Substitution energy, distance to the site's neighbours, density of states near the Fermi level and change in volume per atom for a set of point defects in crystals that contain tantalum

Each row gives one of 10 point defects in crystals that contain tantalum. The columns hold the substitution energy, distance to the site's neighbours, density of states near the Fermi level and change in volume per atom, as calculated with HSE06 in the unnamed code.

| crystal | crystal structure | defect | substitution energy (eV) | mean distance to neighbours (Å) | DOS within 0.4 eV of the Fermi level (states/eV per atom) | change in volume (%) |
|---|---|---|---|---|---|---|
| Ba2NaTa3O9 | P-3m1 | S-doped, cell of 30 atoms | 3.60 | 2.387 | 0.2 | 2.99 |
| TaC | rock salt | Ga-doped, cell of 54 atoms | 3.81 | 2.208 | 0.2 | -0.17 |
| TaGe2 | P6_222 | Sb-doped, cell of 27 atoms | 0.94 | 2.855 | 0.3 | 1.70 |
| TaPd3 | I4/mmm | Nb-doped, cell of 36 atoms | 0.26 | 2.779 | 0.3 | 0.02 |
| Ta2GaC | P6_3/mmc | Ge-doped, cell of 32 atoms | 5.17 | 2.380 | 0.3 | 3.67 |
| Ta2Ni3 | P4/nmm | Nb-doped, cell of 40 atoms | 0.30 | 2.578 | 0.3 | 0.01 |
| TaCo3 | Cu3Au type | Cu-doped, cell of 32 atoms | 0.31 | 2.568 | 0.4 | 0.54 |
| TaSn2 | I4/mcm | Ga-doped, cell of 24 atoms | -0.07 | 3.353 | 0.4 | 0.35 |
| Ta2Si | I4/mcm | Ti-doped, cell of 24 atoms | -0.24 | 3.004 | 0.4 | -0.32 |
| TiTaAl2 | P4/mmm | Ga-doped, cell of 32 atoms | -0.01 | 2.840 | 0.4 | -0.16 |

- The distance to the site's neighbours tends to fall as the substitution energy rises. Some crystals do not follow this.
- Compare Sb-doped TaGe2 with Nb-doped TaPd3. The substitution energy of Sb-doped TaGe2 is higher, at 0.94 eV versus 0.26 eV. Its distance to the site's neighbours, at 2.855 Å versus 2.779 Å, is larger all the same.
- Ga-doped TaSn2 has the largest distance to the site's neighbours in the table, at 3.353 Å. Ga-doped TaC has the smallest, at 2.208 Å.

Defect energies refer to neutral defects. The reference for added or removed atoms is the pure elements.